The table lists the band gap and effective electron mass of 8 crystals that contain tellurium, calculated with LAK in VASP. The crystal structures were relaxed beforehand with rev-vdW-DF2, a different method from the one used for these values. The mean atomic mass is not a result of the calculations. It follows directly from the formula.

```
crystal      structure  band gap (eV)  electron mass (mₑ)  mean atomic mass (u)
Sc4GeTe7         P-3m1            0.6                0.66                 95.47
ZnSnTe2         Pmn2_1            0.4                0.16                109.82
Ge4TeSe2S           Pm            0.8                0.25                 76.02
Pb3TeO6           Cmcm            1.2                0.60                 84.52
GeBi2Sb2Te7       P3m1            0.3                0.08                135.61
GeBi2Te2Se2        R3m            0.8                0.17                129.10
Pb4TeSe2S           Pm            0.8                0.37                143.30
SnBiSbTe4          R3m            0.4                0.11                137.12
```

In most cases, a crystal with a larger effective electron mass also has a larger band gap. Against this tendency, Sc4GeTe7 has a larger effective electron mass than Ge4TeSe2S (0.66 mₑ against 0.25 mₑ) and still a smaller band gap (0.6 eV against 0.8 eV). The effective electron mass ranges from 0.08 mₑ for GeBi2Sb2Te7 to 0.66 mₑ for Sc4GeTe7.